Calculations with HSE06 in the unnamed plane-wave code provided the shear modulus, elastic constant C11, mean nearest-neighbour distance and density of the 20 crystals that contain silicon listed here.

| crystal | shear modulus (GPa) | C11 (GPa) | mean nearest-neighbour distance (Å) | density (g/cm³) |
|---|---|---|---|---|
| Cd2Si (antifluorite) | 24.0 | 88.2 | 2.79 | 6.284 |
| LaZnSi (P6_3/mmc) | 62.5 | 179.6 | 2.72 | 5.696 |
| AuSi (NiAs type) | 19.6 | 141.9 | 2.63 | 10.454 |
| HfMoSi (P-62m) | 92.4 | 309.0 | 2.62 | 10.226 |
| NbMoSi4 (P4/mmm) | 176.0 | 349.0 | 2.62 | 6.016 |
| WSi2 (I4/mmm) | 214.8 | 468.4 | 2.58 | 9.943 |
| Fe2PtSi (F-43m) | 65.1 | 273.6 | 2.56 | 10.795 |
| Ca6SiGeO2 (P4/mmm) | 55.2 | 136.8 | 2.55 | 2.966 |
| ZnGa2SiAs4 (I-42m) | 47.4 | 118.8 | 2.40 | 4.957 |
| ZrCo2Si2 (I4/mmm) | 136.2 | 366.7 | 2.34 | 6.719 |
| FeSi2 (P4/mmm) | 150.6 | 418.9 | 2.33 | 5.165 |
| Al3Co4Si (R3) | 113.1 | 350.5 | 2.29 | 6.325 |
| CdCuAgSiS4 (I-4) | 24.3 | 93.2 | 2.27 | 4.377 |
| ScSiO (R-3m) | 73.9 | 230.5 | 2.19 | 3.377 |
| Ta2NbSiC4 (P3m1) | 90.8 | 367.9 | 2.00 | 8.460 |
| HfMoSi2C4 (P3m1) | 35.6 | 327.7 | 1.94 | 6.451 |
| CaSiO3 (cubic perovskite) | 169.8 | 391.2 | 1.93 | 4.249 |
| HfZn2SiO6 (R3) | 113.1 | 432.2 | 1.86 | 7.224 |
| CaSiF6 (Fm-3m) | 28.4 | 167.1 | 1.76 | 2.463 |
| SiO2 (I-42d) | 32.5 | 94.5 | 1.61 | 2.164 |

Of the crystals listed, WSi2 has the highest elastic constant C11 (468.4 GPa) and Cd2Si the lowest (88.2 GPa). In general, the shear modulus is higher where the elastic constant C11 is higher. The tendency fails for HfZn2SiO6 and NbMoSi4. Although HfZn2SiO6 has the higher elastic constant C11, 432.2 GPa against 349.0 GPa, its shear modulus of 113.1 GPa is lower than the 176.0 GPa of NbMoSi4.